Computed energy above the bulk, layer spacing and electron affinity of sheets that contain selenium

Below are energy above the bulk, layer spacing and electron affinity of 9 sheets that contain selenium, calculated with rev-vdW-DF2 using VASP.

| crystal | form | energy above the bulk (J/m²) | layer spacing (Å) | electron affinity (eV) |
|---|---|---|---|---|
| Mg2Al2Se5 | 2 layers | 0.25 | 16.0384 | 3.905 |
| InSe | 2 layers | 0.25 | 8.3690 | 4.930 |
| WSe2 | 4 layers | 0.37 | 6.5541 | 4.042 |
| W2SeS3 | 2 layers | 0.38 | 6.3404 | 3.868 |
| ZrHf2TiSe8 | 2 layers | 0.35 | 6.1259 | 5.464 |
| Sn3Se4S2 | 2 layers | 0.29 | 6.0397 | 5.529 |
| PbSe | 2 layers | 0.44 | 5.9949 | 3.564 |
| ZrSeS | 4 layers | 0.35 | 5.9636 | 5.482 |
| Ge2SeS | 4 layers | 0.52 | 5.3907 | 3.797 |

As a rule, the entries with a larger layer spacing are those with a lower energy above the bulk. Compare WSe2 with Sn3Se4S2. WSe2 has the larger layer spacing, 6.5541 Å against 6.0397 Å, and still its energy above the bulk of 0.37 J/m² is higher than the 0.29 J/m² of Sn3Se4S2. At the top of the range in layer spacing stands Mg2Al2Se5 with 16.0384 Å. At the bottom stands Ge2SeS with 5.3907 Å.